### Results for crystals that contain gold: density of states near the Fermi level, minimum optical phonon frequency and maximum zone-centre phonon frequency without LO shift

The following table holds the density of states near the Fermi level, minimum optical phonon frequency and maximum zone-centre phonon frequency without LO shift of 7 crystals that contain gold. All values come from calculations with PBEsol in the unnamed plane-wave code.

```
crystal	structure	DOS within 0.2 eV of the Fermi level (states/eV per atom)	min. optical phonon at Γ (cm⁻¹)	max. phonon at Γ, no LO shift (cm⁻¹)
Al2Au	antifluorite	0.303	228.6	264.2
Ta3Au	Pm-3n	1.392	77.7	207.1
ThAu2	P6/mmm	0.613	65.9	146.0
InCu2Au	P-3m1	0.302	64.4	216.0
ScZnAu	Cmcm	0.414	64.0	227.2
InCuAu2	P4/mmm	0.291	50.2	162.4
Ag2Au7	P-31m	0.257	45.5	150.9
```

The density of states near the Fermi level is highest for Ta3Au, at 1.392 states/eV per atom, and lowest for Ag2Au7, at 0.257 states/eV per atom. The density of states near the Fermi level and the minimum optical phonon frequency tend to move together: where the density of states near the Fermi level is higher, the minimum optical phonon frequency is usually higher too. A case that does not fit is the comparison of ThAu2 (density of states near the Fermi level 0.613 states/eV per atom, minimum optical phonon frequency 65.9 cm⁻¹) with Al2Au (density of states near the Fermi level 0.303 states/eV per atom, minimum optical phonon frequency 228.6 cm⁻¹), where the higher density of states near the Fermi level is accompanied by a lower minimum optical phonon frequency. Al2Au and InCu2Au have nearly the same density of states near the Fermi level (0.303 states/eV per atom and 0.302 states/eV per atom), but clearly different values of the minimum optical phonon frequency (228.6 cm⁻¹ and 64.4 cm⁻¹).